Minimum direct gaps of crystals that contain tin

For 7 crystals that contain tin, the table gives the minimum direct gaps, as calculated with revPBE+D3(BJ) in CP2K. The geometries used here come from a relaxation with PBEsol. The mean atomic mass follows directly from the formula and was not calculated.

| crystal | structure | mean atomic mass (u) | minimum direct gap (eV) |
|---|---|---|---|
| GeSnO4 | Pmn2_1 | 42.6 | 1.005 |
| Ge3SnO8 | Cmmm | 38.7 | 1.047 |
| ZnSnO3 | R-3 | 46.4 | 1.589 |
| Li2SnN2 | P-3m1 | 32.1 | 2.207 |
| Si3GeSn2N8 | Pm | 36.2 | 2.232 |
| MgSnO3 | R-3 | 38.2 | 2.964 |
| Si3SnO8 | C2 | 27.6 | 3.718 |

Minimum direct gap: maximum 3.718 eV (Si3SnO8), minimum 1.005 eV (GeSnO4). In most cases, the crystal with the higher mean atomic mass has the smaller minimum direct gap. An exception: the mean atomic mass of MgSnO3 is higher than that of Li2SnN2 (38.2 u against 32.1 u), but its minimum direct gap is larger (2.964 eV against 2.207 eV). Of the crystals, 3 contain germanium. Their mean minimum direct gap is 1.428 eV, against 2.619 eV for the others. The mean atomic mass of Ge3SnO8, 38.7 u, is close to that of MgSnO3, 38.2 u. Their minimum direct gaps, 1.047 eV and 2.964 eV, are not.